**Table of effective hole mass and band gap for crystals that contain zirconium**

This table gives the effective hole mass and band gap of 6 crystals that contain zirconium. The values come from PBE calculations run in PySCF. The crystal structures had been relaxed with PBEsol before these calculations. The mean atomic mass is not a result of the calculations. It follows from the formula.

```
crystal      structure  hole mass (mₑ)  band gap (eV)  mean atomic mass (u)
ZrC        zinc blende           0.871            0.5                    52
ZrSiC2          P6_3mc           0.692            0.8                    36
ZrGeO4            Cmmm           1.740            1.3                    38
ZrSnO3            P4mm           0.511            1.3                    52
Li2ZrN2          P-3m1           0.504            1.8                    27
Zr2SiGeO8           Pm           1.869            2.3                    34
```

The band gap varies without a clear pattern when the crystals are compared by effective hole mass. Split the table by whether the crystals contain oxygen. The 3 that do have a mean effective hole mass of 1.373 mₑ. The others average 0.689 mₑ. The largest effective hole mass in the table belongs to Zr2SiGeO8, at 1.869 mₑ. The smallest belongs to Li2ZrN2, at 0.504 mₑ.